For 10 crystals that contain mercury, we report the minimum direct gaps as obtained from calculations with PBE, run in VASP 6.6.1. The crystal structures used here had already been relaxed with PBEsol before these calculations were run. The mean atomic mass listed here follows from the formula and is therefore independent of the calculations.

| crystal | structure | mean atomic mass (u) | minimum direct gap (eV) |
|---|---|---|---|
| CaHgF4 | Cmmm | 52.78 | 2.6 |
| HgSO4 | Pmn2_1 | 49.44 | 2.0 |
| Zn2CdHgS4 | P3m1 | 71.50 | 0.8 |
| Cd5HgS6 | P3m1 | 79.58 | 0.7 |
| Zn2HgS3 | P3m1 | 71.25 | 0.4 |
| Zn2CdHgTe4 | P3m1 | 119.27 | 0.4 |
| In2HgSe4 | Aem2 | 106.59 | 0.4 |
| ZnHgSeS | P3m1 | 94.25 | 0.3 |
| Zn2CdHgSe4 | P3m1 | 94.96 | 0.2 |
| HgZnTe2 | P-4m2 | 130.29 | 0.2 |

- In the series Zn2CdHgS4 0.8 eV, Zn2CdHgSe4 0.2 eV, Zn2CdHgTe4 0.4 eV, where only one element changes as it moves down its group, the minimum direct gap does not change in one direction throughout.
- The minimum direct gaps and mean atomic masses in the table broadly move in opposite directions, so that a crystal with a larger minimum direct gap usually has a lower mean atomic mass.
- One departure from this trend is Cd5HgS6: its minimum direct gap of 0.7 eV is larger than that of Zn2HgS3 (0.4 eV), yet its mean atomic mass, 79.58 u, is higher than the 71.25 u of Zn2HgS3.